This table summarizes electron affinity, minimum direct gap and ionisation energy of 20 films that contain silicon, as computed at the PBEsol level with GPAW.

| crystal | crystal structure | film | electron affinity (eV) | minimum direct gap (eV) | ionisation energy (eV) |
|---|---|---|---|---|---|
| TiSiO4(010) | Cmmm | 12.6 Å | 6.61 | 1.08 | 7.7 |
| SiCO4(110) | C222_1 | 13.3 Å | 5.62 | 2.96 | 8.6 |
| SiGeO4(100) | P-42_1m | 4.3 Å | 5.57 | 3.20 | 8.7 |
| Si2Ge2Br(010) | – | 13 Å, H-capped, Br at the surface | 4.96 | 0.42 | 5.2 |
| SiO2(0001) | – | 9 Å, O at the surface | 4.63 | 3.81 | 8.4 |
| SiSnC2(11-20) | R3m | 6.6 Å | 4.61 | 0.62 | 5.0 |
| Si3C(11-20) | P3m1 | 6.8 Å | 4.58 | 0.48 | 4.7 |
| ZnSiBiAs(11-20) | R3m | 8.3 Å | 4.43 | 0.55 | 4.6 |
| SiS2(110) | I-42d | 7.8 Å | 4.43 | 2.31 | 6.7 |
| Si15P2N18(0001) | – | 7 Å, P at the surface | 4.36 | 1.76 | 5.8 |
| CdSiAs2(11-20) | R3m | 4.1 Å | 4.35 | 1.15 | 5.4 |
| Cd2SiSnP4(100) | I-4 | 14.4 Å | 4.07 | 0.93 | 5.0 |
| Zn5Si5C5S3O2(11-20) | – | 8 Å, O at the surface | 4.07 | 0.49 | 4.6 |
| Zn5Si5Se2C5S3(11-20) | – | 8 Å, Se at the surface | 3.96 | 0.84 | 4.8 |
| SiGe3(100) | C2/m | 13.0 Å, H-capped | 3.81 | 0.65 | 4.5 |
| Si2Sn(010) | Imm2 | 6.1 Å, H-capped | 3.76 | 1.03 | 4.8 |
| Si5Ge(100) | I-4m2 | 5.8 Å, H-capped | 3.40 | 1.37 | 4.8 |
| Si2CN4(100) | Aea2 | 5.5 Å | 2.88 | 3.67 | 6.5 |
| Sc2TiSiO7(010) | Cm | 8.7 Å | 2.53 | 3.88 | 6.4 |
| Y2Si2O7(010) | P2_1/c | 10.8 Å | 2.33 | 4.20 | 6.5 |

Crystals with a higher ionisation energy tend to have a larger minimum direct gap as well. Compared with SiGe3(100), Si2Ge2Br(010) has a higher ionisation energy (5.2 eV versus 4.5 eV) and yet a smaller minimum direct gap (0.42 eV versus 0.65 eV).

On average, minimum direct gap is 2.80 eV for the 7 crystals that contain oxygen and 1.21 eV for the rest. Among all entries, Y2Si2O7(010) has the largest minimum direct gap at 4.20 eV, while Si2Ge2Br(010) has the smallest at 0.42 eV.